### Crystals that contain barium: longitudinal speed of sound, shear modulus and elastic constant C11

I ran PET-MAD-S 1.6 calculations in UPET on 12 crystals that contain barium to get their longitudinal speed of sound, shear modulus and elastic constant C11. The table gives the results.

```
crystal,longitudinal speed of sound (km/s),shear modulus (GPa),C11 (GPa)
BaHfNCl (R3m),3.988,43.3,150.52
BaTaO3 (cubic perovskite),5.895,99.8,368.94
Ba3SeS2 (P-3m1),4.176,26.5,76.73
Ba2CdSe2F2 (P-4m2),3.798,25.0,89.82
BaSrSn6 (Fm-3m),3.188,19.2,58.79
BaRh2Sb2 (I4/mmm),3.250,20.8,97.55
BaGaGeF (P4/nmm),3.532,18.8,83.51
BaSrF4 (P4/nmm),4.824,31.1,104.61
BaZrO3 (cubic perovskite),6.782,99.1,312.60
BaSrF4 (P4/mmm),4.840,32.2,106.32
BaIn3 (Cu3Au type),2.970,19.3,50.93
BaHF (half-Heusler),4.192,25.4,69.54
```

BaTaO3 has the highest elastic constant C11 in the table, 368.94 GPa, and BaIn3 the lowest, 50.93 GPa. As a rule, a higher shear modulus goes with a higher elastic constant C11 in this table. An exception I find is Ba3SeS2, whose shear modulus (26.5 GPa) is higher than that of BaRh2Sb2 (20.8 GPa) while its elastic constant C11 (76.73 GPa) is lower than that of BaRh2Sb2 (97.55 GPa).